Listed below are 15 point defects in crystals that contain nitrogen and their distance to the site's neighbours, maximum gap near the Fermi level and change in volume per atom, each computed in GPAW with PBE.

| crystal | crystal structure | defect | mean distance to neighbours (Å) | max. gap near the Fermi level (eV) | change in volume (%) |
|---|---|---|---|---|---|
| Sr2NCl | R-3m | 25% O | 2.65 | 1.7 | -2.1 |
| Al2InN3 | Cmc2_1 | 8.33% O | 2.03 | 1.3 | 1.3 |
| SiGeSnN4 | Cm | Sb-doped, cell of 28 atoms | 2.11 | 0.9 | 0.9 |
| YScInN3 | I4mm | 16.7% O | 2.39 | 0.5 | 1.7 |
| B4PN3 | Cm | Si-doped, cell of 32 atoms | 1.91 | 0.7 | 4.9 |
| RbScCdN2 | P-4m2 | 25% Ti | 2.05 | 0.4 | 0.7 |
| GeSn2N4 | Pm | 12.5% Al | 1.92 | 0.8 | -1.9 |
| ScAl3N4 | Cm | Hf-doped, cell of 32 atoms | 2.08 | 2.9 | 0.8 |
| ScAl5N6 | R3 | C-doped, cell of 24 atoms | 2.04 | 3.0 | 1.1 |
| ScAlGa2N4 | P-42m | Sn-doped, cell of 32 atoms | 2.12 | 2.0 | 3.2 |
| Si2GeN4 | R3m | O-doped, cell of 28 atoms | 1.97 | 1.7 | 1.6 |
| Si2PbN4 | I-42d | Sb-doped, cell of 28 atoms | 2.00 | 0.6 | -0.3 |
| Si5GeN8 | Pm | Bi-doped, cell of 42 atoms | 2.13 | 1.7 | 3.8 |
| YSc2InN4 | I-4m2 | Sn-doped, cell of 32 atoms | 2.35 | 0.5 | 0.3 |
| InAlN2 | P3m1 | Si-doped, cell of 36 atoms | 1.80 | 1.1 | -2.4 |

Within this set, the change in volume per atom cannot be inferred from the maximum gap near the Fermi level in any clear way. The changes in volume per atom range from -2.4 % for Si-doped InAlN2 to 4.9 % for Si-doped B4PN3.